We calculated the ionisation energy and band gap of 10 films that contain potassium with HSE06@PBE in GPAW. The results are collected in the table below. All structures had first been relaxed with PBEsol. The properties were then calculated with another method.

```
crystal	crystal structure	film	ionisation energy (eV)	band gap (eV)
KCl(110)	–	9 Å, K at the surface	6.879	5.7
KNaCl2(110)	–	9 Å, Na at the surface	7.367	5.4
KIO3(010)	P2_1/m	6.4 Å	7.685	5.4
KI(001)	rock salt	7.0 Å	6.454	5.0
KTlCl2(10-10)	P-3m1	11.2 Å	6.766	4.6
K2MgH2F2(001)	I4/mmm	19.9 Å	5.147	4.5
K2Be2AsP(11-20)	P-6m2	5.7 Å	4.339	2.2
KMgAs(11-20)	P6_3mc	4.5 Å	3.423	1.6
K4ZnP2(11-20)	R-3m	13.9 Å	3.235	1.1
K3Sb(0001)	P6_3/mmc	16.0 Å	2.721	1.0
```

The band gap and the ionisation energy tend to rise together: a larger band gap usually goes with a higher ionisation energy. Compare KCl(110) and KIO3(010). KCl(110) has the larger band gap, 5.7 eV against 5.4 eV. Its ionisation energy, however, is lower: 6.879 eV against 7.685 eV. The largest band gap in the table belongs to KCl(110) (5.7 eV), and the smallest to K3Sb(0001) (1.0 eV). For the 3 crystals that contain chlorine, the mean band gap is 5.2 eV, compared with 3.0 eV for the others.